## Mean nearest-neighbour distance, band gap and ionisation energy in films that contain nitrogen

Below are 10 films that contain nitrogen. For each, the table gives mean nearest-neighbour distance, band gap and ionisation energy, calculated with HSE06 in VASP.

| crystal | crystal structure | film | mean nearest-neighbour distance (Å) | band gap (eV) | ionisation energy (eV) |
|---|---|---|---|---|---|
| TaNO(100) | P2_1/c | 14.7 Å | 1.9911 | 2.731 | 7.6 |
| SiGeN2O(010) | Cc | 8.5 Å | 1.6725 | 3.856 | 7.4 |
| SiN2(001) | Pa-3 | 6.7 Å | 1.5821 | 4.669 | 6.6 |
| InAlN2(010) | Pna2_1 | 13.3 Å | 1.9210 | 2.506 | 6.2 |
| AlBPN(11-20) | P3m1 | 4.7 Å | 1.6785 | 2.284 | 5.9 |
| GaBN2(11-20) | P3m1 | 8.6 Å | 1.6002 | 3.334 | 5.8 |
| AlBN2(11-20) | R3m | 4.3 Å | 1.5663 | 2.340 | 5.5 |
| Mg3BN3(110) | P4/mmm | 6.5 Å | 1.7401 | 1.640 | 4.4 |
| ScGaN2(10-10) | R-3m | 5.4 Å | 1.9219 | 1.820 | 4.0 |
| ScBN2(11-20) | P3m1 | 4.6 Å | 1.6237 | 2.223 | 3.7 |

Band gap and ionisation energy tend to move together. Where the band gap is larger, the ionisation energy is mostly higher. Take SiN2(001) and TaNO(100). SiN2(001) has the larger band gap, 4.669 eV against 2.731 eV. But its ionisation energy is lower, 6.6 eV against 7.6 eV.

Another case goes against the trend. Compare GaBN2(11-20) with InAlN2(010). For band gap, GaBN2(11-20) leads with 3.334 eV, while InAlN2(010) has 2.506 eV. For ionisation energy, the order does not follow: GaBN2(11-20) has 5.8 eV, InAlN2(010) has 6.2 eV, so the value for GaBN2(11-20) is lower. Compare the two ends. SiN2(001) shows the largest band gap, 4.669 eV. Mg3BN3(110) shows the smallest band gap, 1.640 eV.